I calculated the band gap, lattice parameter a and density of 6 crystals of space group R-3 that contain oxygen with PBEsol+D3 in SIESTA. The results are in the table. The mean atomic masses are taken from the formulas and were not calculated.

```
crystal   band gap (eV)  a (Å)  density (g/cm³)  mean atomic mass (u)
KBiO3              1.15   5.76              5.7                    59
CdSnO3             0.85   5.53              7.1                    56
KSbO3              2.55   5.47              4.4                    42
AlGaO3             3.96   4.90              5.3                    29
CaCdC2O6           3.62   4.98              3.9                    27
Al2O3              5.82   4.81              3.8                    20
```

As a tendency, a higher mean atomic mass goes with a larger lattice parameter a. An exception is AlGaO3: its mean atomic mass is higher than that of CaCdC2O6 (29 u against 27 u), yet its lattice parameter a is smaller (4.90 Å against 4.98 Å). KBiO3 has the largest lattice parameter a in the table (5.76 Å). The smallest lattice parameter a belongs to Al2O3 (4.81 Å).